### Mean nearest-neighbour distance and elastic constant C44 of crystals that contain titanium

Using PET-OMAD-S+D3(BJ) as implemented in UPET, the mean nearest-neighbour distance and elastic constant C44 of 9 crystals that contain titanium were calculated. The results are shown below.

| crystal | structure | mean nearest-neighbour distance (Å) | C44 (GPa) |
|---|---|---|---|
| TiRhAs | half-Heusler | 2.498 | 71.13 |
| BaTiO3 | cubic perovskite | 2.137 | 127.99 |
| CaTiO3 | cubic perovskite | 2.065 | 96.52 |
| TiO2 | rutile | 1.935 | 119.28 |
| TiO2 | P4_2/mnm | 1.935 | 119.10 |
| TiSiC2 | P6_3mc | 1.908 | 49.69 |
| TiSi3C4 | R3m | 1.890 | 40.64 |
| TiSi3C4 | P3m1 | 1.888 | 68.34 |
| Ti3Si3N8 | P-6 | 1.780 | 44.02 |

The elastic constant C44 ranges from 40.64 GPa for TiSi3C4 (R3m) to 127.99 GPa for BaTiO3. As a rule, though with some exceptions, the crystals with the larger mean nearest-neighbour distances also have the higher elastic constants C44. For TiRhAs (mean nearest-neighbour distance 2.498 Å, elastic constant C44 71.13 GPa) and TiO2 (rutile) (mean nearest-neighbour distance 1.935 Å, elastic constant C44 119.28 GPa), the tendency fails: the larger mean nearest-neighbour distance belongs to TiRhAs, yet its elastic constant C44 is lower. Among the 4 crystals that contain oxygen, the elastic constant C44 averages 115.72 GPa, while the others average 54.76 GPa. With mean nearest-neighbour distances of 1.935 Å and 1.908 Å, TiO2 (rutile) and TiSiC2 are almost alike in this respect, yet their elastic constants C44 of 119.28 GPa and 49.69 GPa are clearly apart.